### Table of maximum shift of a host atom and density of states near the Fermi level for point defects in crystals that contain tantalum

The table below gives the maximum shift of a host atom and density of states near the Fermi level of 12 point defects in crystals that contain tantalum. I calculated all values with PBE in Quantum ESPRESSO.

```
crystal	crystal structure	defect	max. shift of a host atom (Å)	DOS within 0.4 eV of the Fermi level (states/eV per atom)
Ta6InSn	Pm-3	Sn vacancy, cell of 31 atoms	0.10	1.200
Ta6InPb	Pm-3	Pb vacancy, cell of 31 atoms	0.16	1.158
TaCu	R-3m	H interstitial, cell of 33 atoms	0.16	0.713
Ta4C3	R3m	Ta vacancy (site 2 of 4), cell of 27 atoms	0.09	0.436
TaSiC2	P3m1	C-on-Si antisite, cell of 36 atoms	0.56	0.358
TaMoN2	P-3m1	Mo vacancy, cell of 35 atoms	0.16	0.349
TiTa2Nb2C5	Cm	C vacancy (site 1 of 5), cell of 29 atoms	0.13	0.336
HfTa3C4	R-3m	Hf-on-Ta antisite (site 1 of 2), cell of 32 atoms	0.03	0.283
Ta3B2	P4/mbm	C interstitial, cell of 31 atoms	0.29	0.263
TaNb4N5	P-6m2	N vacancy (site 3 of 3), cell of 39 atoms	0.02	0.237
TaNbN2	P-6m2	Nb vacancy, cell of 35 atoms	0.16	0.221
TaWCN	Pmm2	Ta vacancy, cell of 31 atoms	0.14	0.210
```

No clear trend links the densities of states near the Fermi level in the table to the maximum shifts of a host atom. Of the crystals in the table, the Sn vacancy in Ta6InSn has the highest density of states near the Fermi level (1.200 states/eV per atom) and the Ta vacancy in TaWCN the lowest (0.210 states/eV per atom).